The following table holds the density of states near the Fermi level, distance to the site's neighbours and substitution energy of 7 point defects in crystals that contain molybdenum. The values come from calculations in the unnamed code with PBEsol.

| crystal | crystal structure | defect | DOS within 0.4 eV of the Fermi level (states/eV per atom) | mean distance to neighbours (Å) | substitution energy (eV) |
|---|---|---|---|---|---|
| MoN | P6_3/mmc | Zn-doped, cell of 32 atoms | 0.368 | 2.2372 | 1.62 |
| MoP | WC type | W-doped, cell of 36 atoms | 0.399 | 2.4416 | 0.50 |
| WMoSi2Ge2 | Amm2 | Mn-doped, cell of 36 atoms | 0.223 | 2.6155 | 0.47 |
| Mo | bcc | Rh-doped, cell of 32 atoms | 0.718 | 2.7494 | 0.47 |
| VMoN2 | P-6m2 | Ta-doped, cell of 36 atoms | 0.446 | 2.1232 | 0.42 |
| Mo3B2 | P4/mbm | Cr-doped, cell of 30 atoms | 0.542 | 2.5700 | −0.21 |
| MoB2 | R-3m | V-doped, cell of 24 atoms | 0.311 | 2.2933 | −0.58 |

Zn-doped MoN shows the highest substitution energy in the table, 1.62 eV. The lowest substitution energy, −0.58 eV, belongs to V-doped MoB2. Ordering the crystals by substitution energy gives no recognisable order in the density of states near the Fermi level.